**Computed lattice parameter a and formation energy for crystals with the cubic Laves structure**

We report here the lattice parameter a and formation energy of 9 crystals with the cubic Laves structure, each calculated with PBEsol in GPAW 26.7.0.

| crystal | a (Å) | formation energy (eV/atom) |
|---|---|---|
| SrPt2 | 7.7642 | −0.8158 |
| ZrFe2 | 6.9351 | −0.3286 |
| ScFe2 | 6.8606 | −0.3091 |
| RbBi2 | 9.5281 | −0.3072 |
| YCo2 | 7.0591 | −0.2045 |
| LaAg2 | 8.0889 | −0.1752 |
| NbRu2 | 7.1336 | −0.0207 |
| Au2Ge | 7.7429 | 0.2238 |
| BeCu2 | 6.5732 | 0.3417 |

Of all entries, BeCu2 has the highest formation energy (0.3417 eV/atom) and SrPt2 the lowest (−0.8158 eV/atom). In the present data, lattice parameter a and formation energy vary largely independently of each other. The lattice parameter a hardly distinguishes SrPt2 (7.7642 Å) from Au2Ge (7.7429 Å), but the formation energy does, at −0.8158 eV/atom and 0.2238 eV/atom.